Worked example: minimum direct gap and effective electron mass of crystals of space group R3m

The table below lists the calculated minimum direct gap and effective electron mass of 11 crystals of space group R3m, obtained with LDA in FLEUR MaX-R8.1. These values were computed on structures relaxed beforehand with PBE+D3(BJ). Only the mean atomic mass was obtained without calculation, simply from the formula.

| crystal | minimum direct gap (eV) | mean atomic mass (u) | electron mass (mₑ) |
|---|---|---|---|
| AlGaO3 | 1.9 | 28.94 | 0.298 |
| AlInO3 | 0.7 | 37.96 | 0.175 |
| MoS2 | 1.8 | 53.36 | 0.589 |
| GaInS2 | 0.7 | 62.17 | 0.137 |
| Mg2AsI | 0.6 | 62.61 | 0.138 |
| InSbS3 | 0.8 | 66.55 | 0.264 |
| MoSeS | 1.7 | 68.99 | 0.576 |
| WS2 | 1.9 | 82.65 | 0.512 |
| MoSe2 | 1.5 | 84.63 | 0.543 |
| TaBiC2 | 1.2 | 103.49 | 0.578 |
| Bi2TeSeO | 1.1 | 128.11 | 0.203 |

Next, set minimum direct gap against effective electron mass. On the whole, the crystals with a larger minimum direct gap are those with a larger effective electron mass. AlGaO3 runs against this trend. Its minimum direct gap is larger than that of TaBiC2 (1.9 eV against 1.2 eV), yet its effective electron mass is smaller (0.298 mₑ against 0.578 mₑ). The 3 crystals that contain indium have a mean minimum direct gap of 0.7 eV. The others average 1.5 eV.